## Computed change in volume per atom and distance to the site's neighbours: point defects in crystals that contain tungsten

Below are change in volume per atom and distance to the site's neighbours of 9 point defects in crystals that contain tungsten. All values were calculated with PET-OMat-S in UPET.

```
crystal	crystal structure	defect	change in volume (%)	mean distance to neighbours (Å)
Zr4WC5	R-3m	Ti-doped, cell of 40 atoms	-0.76	2.257
WP	WC type	25% S	-0.01	2.466
W2Si3Ge	I4_1md	Sn-doped, cell of 24 atoms	2.87	2.756
RuWP2	Pmn2_1	12.5% Zr	2.04	2.610
Nb2W	P-3m1	Mn-doped, +1% biaxial strain in the (0001) plane, cell of 27 atoms	-0.75	2.786
ZnWO4	P2/c	12.5% N	0.80	2.073
WSiGe	I4mm	Cr-doped, cell of 27 atoms	-0.98	2.646
Ir3WO8	Immm	Ta-doped, cell of 24 atoms	1.36	2.007
Ba2CoWO6	Fm-3m	Cr-doped, cell of 40 atoms	-0.86	2.088
```

Distance to the site's neighbours ranges from 2.007 Å for Ta-doped Ir3WO8 to 2.786 Å for Mn-doped Nb2W. The distance to the site's neighbours does not follow the change in volume per atom in any clear way here. A similar change in volume per atom need not mean a similar distance to the site's neighbours. Ti-doped Zr4WC5 has −0.76 % and 2.257 Å, Mn-doped Nb2W has −0.75 % and 2.786 Å. Among the 3 crystals that contain oxygen, the mean distance to the site's neighbours is 2.056 Å. Among the others it is 2.587 Å.